Exercise: mean nearest-neighbour distance and lattice parameter c for a set of crystals of space group Amm2 that contain copper

The table below listed the mean nearest-neighbour distance and lattice parameter c of 8 crystals of space group Amm2 that contain copper, all calculated with HSE06 in the unnamed code.

```
crystal     mean nearest-neighbour distance (Å)  c (Å)
Cu2AgSn                                   2.741  10.17
Al3NiCuRu                                 2.444  10.05
BaSrCu2Ge6                                2.685  10.24
Al3NiCuPt                                 2.476  10.02
Al3CoNiCu                                 2.383   9.70
Cu2AuSn                                   2.713  10.13
Al3NiCuRh                                 2.440   9.84
NiCu2Sn                                   2.586   9.19
```

The lattice parameter c was largest for BaSrCu2Ge6 and smallest for NiCu2Sn, with values of 10.24 Å and 9.19 Å. On the whole, the lattice parameter c was larger where the mean nearest-neighbour distance was larger. This did not hold for NiCu2Sn and Al3NiCuRu. Although the mean nearest-neighbour distance was larger for NiCu2Sn (2.586 Å) than for Al3NiCuRu (2.444 Å), the lattice parameter c of NiCu2Sn (9.19 Å) was smaller than that of Al3NiCuRu (10.05 Å).